This table holds calculated gap between filled and empty levels, maximum shift of a host atom and defect formation energy for 6 point defects in crystals that contain lead. The method was r2SCAN+rVV10, run in the unnamed plane-wave code.

```
crystal   crystal structure                                               defect  gap between filled and empty levels (eV)  max. shift of a host atom (Å)  defect formation energy (eV)
CdPbSeS                 R3m                     O interstitial, cell of 29 atoms                                      1.39                           0.66                         −0.47
PbBr2                  P3m1                    Pb interstitial, cell of 37 atoms                                      0.91                           1.22                          5.16
Cd4PbS5                C2/m  S vacancy (next to 4 Cd and 2 Pb), cell of 29 atoms                                      0.41                           0.33                          3.06
PbS               rock salt                   S-on-Pb antisite, cell of 32 atoms                                      0.00                           0.27                          1.60
MgPbTeSe                R3m                    Mg interstitial, cell of 29 atoms                                      0.00                           0.51                          1.71
PbSnS2                 Amm2     Sn-on-S antisite (1-fold site), cell of 24 atoms                                      0.00                           0.22                          3.68
```

In most pairs of crystals, the one with the larger maximum shift of a host atom also has the larger gap between filled and empty levels. The Pb interstitial in PbBr2 and the O interstitial in CdPbSeS break the tendency. With 1.22 Å, the maximum shift of a host atom of the Pb interstitial in PbBr2 is larger than the 0.66 Å of the O interstitial in CdPbSeS. Its gap between filled and empty levels, 0.91 eV, is smaller than the 1.39 eV of the O interstitial in CdPbSeS.

The defects considered are neutral. Energies use the pure elements as the source and sink of atoms.